# Computed band gap and effective hole mass for crystals that contain bromine

For 11 crystals that contain bromine, the band gap and effective hole mass were calculated with r2SCAN+rVV10, using VASP 6.6.1, and are collected in the table.

```
crystal    structure  band gap (eV)  hole mass (mₑ)
BeBrCl          Pbam          6.070           1.874
BiBr3          P-31m          2.935           1.212
SrSnBr4       P4/nmm          2.848           1.050
SnPbBr4         R-3m          2.349           2.826
HgBr          I4/mmm          2.101           0.707
ScAgBr4         P2/m          1.658           1.048
SnPbBr4       P4/nmm          1.427           1.104
IrTe6Br3        R-3c          1.267           0.679
La2GeBr2        R-3m          0.599           0.881
SnAsBr          P3m1          0.504           0.262
CrCoS2Br2     P2_1/m          0.434           0.885
```

Where the effective hole mass is larger, the band gap is usually larger too. An exception is seen for CrCoS2Br2 and IrTe6Br3: CrCoS2Br2 has the larger effective hole mass of the two (0.885 mₑ against 0.679 mₑ), yet its band gap is smaller (0.434 eV against 1.267 eV). A second departure is seen between SnPbBr4 (R-3m) and BiBr3. The effective hole mass is larger for SnPbBr4 (R-3m) (2.826 mₑ) than for BiBr3 (1.212 mₑ), whereas the band gap is smaller for SnPbBr4 (R-3m) (2.349 eV) than for BiBr3 (2.935 eV).